This table covers 11 crystals of two elements. The columns give Fermi velocity and density of states near the Fermi level, calculated with WC+SOC using Elk. These calculations start from structures already relaxed with r2SCAN.

```json
[
  {"crystal": "NiAu (CsCl type)", "mean Fermi velocity (×10⁵ m/s)": 2.362, "DOS within 0.2 eV of the Fermi level (states/eV per atom)": 1.3},
  {"crystal": "VIr (P4/mmm)", "mean Fermi velocity (×10⁵ m/s)": 4.226, "DOS within 0.2 eV of the Fermi level (states/eV per atom)": 1.1},
  {"crystal": "CrIr (P4/mmm)", "mean Fermi velocity (×10⁵ m/s)": 4.096, "DOS within 0.2 eV of the Fermi level (states/eV per atom)": 1.0},
  {"crystal": "AuPd (CsCl type)", "mean Fermi velocity (×10⁵ m/s)": 4.110, "DOS within 0.2 eV of the Fermi level (states/eV per atom)": 0.8},
  {"crystal": "HfIr (P4/mmm)", "mean Fermi velocity (×10⁵ m/s)": 4.978, "DOS within 0.2 eV of the Fermi level (states/eV per atom)": 0.8},
  {"crystal": "AuPt (CsCl type)", "mean Fermi velocity (×10⁵ m/s)": 4.341, "DOS within 0.2 eV of the Fermi level (states/eV per atom)": 0.7},
  {"crystal": "TiP (rock salt)", "mean Fermi velocity (×10⁵ m/s)": 5.054, "DOS within 0.2 eV of the Fermi level (states/eV per atom)": 0.7},
  {"crystal": "GaP (rock salt)", "mean Fermi velocity (×10⁵ m/s)": 8.268, "DOS within 0.2 eV of the Fermi level (states/eV per atom)": 0.5},
  {"crystal": "GeSn (P3m1)", "mean Fermi velocity (×10⁵ m/s)": 9.528, "DOS within 0.2 eV of the Fermi level (states/eV per atom)": 0.5},
  {"crystal": "InSn (P3m1)", "mean Fermi velocity (×10⁵ m/s)": 9.455, "DOS within 0.2 eV of the Fermi level (states/eV per atom)": 0.5},
  {"crystal": "Cd2Pb (antifluorite)", "mean Fermi velocity (×10⁵ m/s)": 8.755, "DOS within 0.2 eV of the Fermi level (states/eV per atom)": 0.3}
]
```

The highest Fermi velocity belongs to GeSn. The lowest belongs to NiAu. The density of states near the Fermi level and the Fermi velocity tend to move in opposite directions. One exception involves GeSn and Cd2Pb. Of the two, GeSn has the higher density of states near the Fermi level, 0.5 states/eV per atom to 0.3 states/eV per atom. Its Fermi velocity, at 9.528 ×10⁵ m/s, is higher than the 8.755 ×10⁵ m/s of Cd2Pb.